### Table: work function, density of states near the Fermi level, mean nearest-neighbour distance and surface energy of films with (010) faces

Below are 6 films with (010) faces. For each one, the table gives work function, density of states near the Fermi level, mean nearest-neighbour distance and surface energy. The values come from r2SCAN calculations in the unnamed code.

| crystal | crystal structure | film | work function (eV) | DOS within 0.2 eV of the Fermi level (states/eV per atom) | mean nearest-neighbour distance (Å) | surface energy (J/m²) |
|---|---|---|---|---|---|---|
| WMo(010) | Cmmm | 13.5 Å | 4.7 | 0.597 | 2.683 | 3.27 |
| Ta3CN2(010) | Cm | 8.9 Å | 4.6 | 0.380 | 2.133 | 3.07 |
| Ni2SiGe(010) | Pmc2_1 | 11.5 Å | 4.4 | 0.487 | 2.278 | 2.17 |
| TaNbAl6(010) | C2/m | 7.7 Å | 4.4 | 0.521 | 2.687 | 2.19 |
| TiNbO4(010) | Cmmm | 10.2 Å | 4.1 | 0.572 | 1.932 | 0.70 |
| ScWO4(010) | Cmmm | 3.5 Å | 3.6 | 0.521 | 1.973 | 1.03 |

The largest mean nearest-neighbour distance in the table belongs to TaNbAl6(010). The smallest belongs to TiNbO4(010). Mean nearest-neighbour distance and surface energy tend to go together. Where the mean nearest-neighbour distance is larger, the surface energy is usually higher too. The tendency does not hold for Ni2SiGe(010) and Ta3CN2(010). The mean nearest-neighbour distance is 2.278 Å for Ni2SiGe(010) and 2.133 Å for Ta3CN2(010). The surface energy is 2.17 J/m² for Ni2SiGe(010) and 3.07 J/m² for Ta3CN2(010), so lower for Ni2SiGe(010).